Each row of the table below is one of 7 films with (110) faces. The columns give the mean nearest-neighbour distance, electron affinity, band gap and ionisation energy, which we calculated with PBE+D3 in SIESTA.

\begin{tabular}{lrrrrrr}
\hline
crystal & crystal structure & film & mean nearest-neighbour distance (Å) & electron affinity (eV) & band gap (eV) & ionisation energy (eV) \\
\hline
InSb(110) & zinc blende & 9.4 Å & 2.8603 & 3.6 & 0.796 & 4.43 \\
Zn5Se3O2(110) & – & 10 Å, O at the surface & 2.1982 & 4.5 & 0.553 & 5.01 \\
AlN(110) & zinc blende & 7.7 Å & 1.8561 & 3.2 & 2.365 & 5.53 \\
CdO(110) & zinc blende & 14.6 Å & 2.1905 & 5.1 & 0.415 & 5.55 \\
ZnSe(110) & – & 10 Å, Se at the surface & 2.4430 & 3.8 & 1.919 & 5.69 \\
Zn5Se3S2(110) & – & 10 Å, S at the surface & 2.3809 & 3.8 & 1.945 & 5.72 \\
CdS(110) & zinc blende & 8.2 Å & 2.5068 & 4.1 & 1.860 & 5.92 \\
\hline
\end{tabular}

- As a rule, a larger electron affinity went along with a smaller band gap in this table. The rule was a tendency, and it had exceptions.
- The trend breaks for ZnSe(110) and InSb(110). Although the electron affinity of ZnSe(110) is larger (3.8 eV, compared with 3.6 eV for InSb(110)), the band gap of ZnSe(110) is larger (1.919 eV, compared with 0.796 eV).
- Looking down the band gap column, we found the largest value for AlN(110) (2.365 eV) and the smallest for CdO(110) (0.415 eV).